Data for point defects in crystals that contain zirconium: calculated distance to the site's neighbours and change in volume per atom

Listed here are 12 point defects in crystals that contain zirconium with their distance to the site's neighbours and change in volume per atom. These are calculated values, obtained with MACE-MPA-0 in MACE 0.3.16, not measurements.

| crystal | crystal structure | defect | mean distance to neighbours (Å) | change in volume (%) |
|---|---|---|---|---|
| ZrTi3O8 | C222 | In-doped, cell of 36 atoms | 2.168 | 2.22 |
| ZrTiN2 | P4/mmm | Hf-doped, cell of 32 atoms | 2.249 | 1.01 |
| Zr2HfN3 | I4/mmm | 6.67% C | 2.274 | 0.25 |
| ZrTiNi2O6 | R3 | Sb-doped, cell of 40 atoms | 2.276 | 3.18 |
| Zr2Hf2C3N | R-3m | B-doped, cell of 32 atoms | 2.360 | 0.82 |
| Zr3CN2 | C2/m | O-doped, cell of 24 atoms | 2.372 | 0.11 |
| ZrS | Pmmn | 12.5% Hf, +1% biaxial strain in the (100) plane | 2.676 | −0.35 |
| Zr4Pt3RuSi4 | Pm | As-doped, cell of 24 atoms | 2.719 | 0.41 |
| ZrHfSi2 | P2_1/m | Ge-doped, cell of 32 atoms | 2.734 | 0.46 |
| Sc2ZrAs2Se2 | Pmmm | 12.5% Sn, +4.5% biaxial strain in the (010) plane | 2.828 | 0.77 |
| ZrCuSi2 | P4/nmm | 25% Ta | 2.832 | −2.73 |
| ZrHf | WC type | 8.33% Ta | 3.153 | −0.97 |

As a rule, crystals with a larger change in volume per atom have a smaller distance to the site's neighbours, though the tendency is not strict. Compare Sc2ZrAs2Se2 with 12.5% Sn with O-doped Zr3CN2: the change in volume per atom of Sc2ZrAs2Se2 with 12.5% Sn is larger (0.77 % against 0.11 %), while its distance to the site's neighbours is larger (2.828 Å against 2.372 Å). This runs against the tendency. The same departure from the tendency also appears for Sb-doped ZrTiNi2O6 and Hf-doped ZrTiN2: the change in volume per atom of Sb-doped ZrTiNi2O6 is larger (3.18 % versus 1.01 %), but its distance to the site's neighbours is larger, at 2.276 Å compared with 2.249 Å.